# Point defects in crystals that contain arsenic and their calculated defect formation energy and maximum shift of a host atom

Calculated defect formation energy and maximum shift of a host atom for 8 point defects in crystals that contain arsenic are given in the table. The calculations used PBEsol as implemented in Quantum ESPRESSO.

```
crystal   crystal structure                                                                                      defect  defect formation energy (eV)  max. shift of a host atom (Å)
InAs            zinc blende                                                           Cu interstitial, cell of 33 atoms                         1.507                            0.0
TiWAs2                 Imm2  As vacancy (next to 2 Ti and 4 W), +1% biaxial strain in the (010) plane, cell of 35 atoms                         4.127                            0.1
NiRhAs               P4/nmm                                                         Rh-on-Ni antisite, cell of 24 atoms                         0.350                            0.1
SnAs              rock salt                                                         As-on-Sn antisite, cell of 32 atoms                         0.300                            0.1
Al4SbAs3               P3m1                                                  Al vacancy (site 1 of 4), cell of 31 atoms                         3.326                            0.2
ScAs              rock salt                                                           Cu interstitial, cell of 33 atoms                         0.782                            0.2
Ga2AsN                 P3m1                                                                As vacancy, cell of 35 atoms                         0.225                            0.5
Ag3AsO4               P-43n                                                           Xe interstitial, cell of 33 atoms                         3.469                            1.0
```

The As vacancy in Ga2AsN shows the lowest defect formation energy (0.225 eV), and the As vacancy in TiWAs2 the highest (4.127 eV). Comparing the defect formation energy with the maximum shift of a host atom across the table, no consistent relation emerges.

The defects are neutral, and their energies refer to atoms exchanged with the pure elements.